**Computed effective hole mass, effective electron mass and Grüneisen parameter for crystals with the rock-salt structure**

What follows are the calculated effective hole mass, effective electron mass and Grüneisen parameter of 8 crystals with the rock-salt structure. The method was LDA, and the program was VASP.

```
crystal	hole mass (mₑ)	electron mass (mₑ)	Grüneisen parameter at 300 K
SrS	0.47	0.38	1.4
SrSe	0.38	0.36	1.4
SrTe	0.31	0.32	1.4
CaSe	0.36	0.36	1.5
CaO	0.80	0.53	1.6
MgS	0.48	0.34	1.6
LiCl	1.18	0.42	1.8
AgCl	0.58	0.25	2.1
```

As a rule, the effective hole mass is larger where the Grüneisen parameter is larger. CaSe and SrS break the pattern. The Grüneisen parameter of CaSe, 1.5, is larger than the 1.4 of SrS. Even so, its effective hole mass is smaller: 0.36 mₑ against 0.47 mₑ. Crystals that contain strontium number 3 here. They have a mean Grüneisen parameter of 1.4, while the others have one of 1.7.